This table holds calculated band gaps for 9 crystals that contain silicon. The method was revPBE, and the program was Quantum ESPRESSO. Before these calculations, the geometries were relaxed with PBEsol. The mean atomic mass is not a calculated result. It follows from the formula.

| crystal | band gap (eV) | mean atomic mass (u) |
|---|---|---|
| Ni3PdSiGe (P3m1) | 0.0 | 64 |
| HfSiC2 (P3m1) | 0.9 | 58 |
| FeSi (P2_13) | 0.2 | 42 |
| Ni3PtSiGe (P3m1) | 0.0 | 79 |
| TaSiC2 (P3m1) | 0.0 | 58 |
| YInSi2O7 (C2) | 3.9 | 34 |
| LaNi2Si2 (Fmmm) | 0.0 | 62 |
| HfSiO4 (Cmmm) | 2.0 | 45 |
| Zr2HfSiO8 (P-4m2) | 1.9 | 43 |

Among the 3 crystals that contain oxygen, the mean band gap is 2.6 eV. Among the others it is 0.2 eV. A higher mean atomic mass usually goes with a smaller band gap in this table. HfSiO4 goes against this. Its mean atomic mass is higher than that of FeSi (45 u against 42 u). Yet its band gap is larger (2.0 eV against 0.2 eV).